Values of density and mean nearest-neighbour distance for 16 crystals of space group P2/m that contain selenium. They were calculated in GPAW 26.7.0 with PBEsol. The mean atomic mass is given for reference. It follows directly from the formula.

```
crystal,density (g/cm³),mean atomic mass (u),mean nearest-neighbour distance (Å)
LiNiSe2S2,4.587,47.95,2.2814
NaLiV2Se4,4.833,55.96,2.6052
Cd2Sn4Se3S3,6.035,86.06,2.8249
MnCr3Se4,6.643,65.85,2.5701
PdPtTe2Se2,9.052,119.11,2.5847
NiAgSe2S2,5.887,64.77,2.3171
Cd8Se5S3,6.798,86.89,2.7487
Zn3SeS2,5.451,56.54,2.4066
TaNb3Se8,7.116,90.95,2.5474
MnGaSe2I,5.327,81.90,2.5689
GaInTl2Se4,7.566,113.65,2.7939
ScInTe2Se,6.178,98.79,2.8283
Cd4Te2SeS,7.116,101.98,2.8245
Pb4Te2SeS,8.292,149.38,3.0501
Sn4TeSeS2,5.976,93.19,2.9064
Ge8Se5S3,5.419,67.00,2.7269
```

There is a tendency here. Crystals with a higher mean atomic mass usually have a higher density. Compare MnGaSe2I with NiAgSe2S2. MnGaSe2I has the higher mean atomic mass (81.90 u against 64.77 u), but its density is lower (5.327 g/cm³ against 5.887 g/cm³). MnGaSe2I is less dense than NiAgSe2S2 although its atoms are heavier. The reason is that they take up more room: 25.5 Å³ per atom against 18.3 Å³.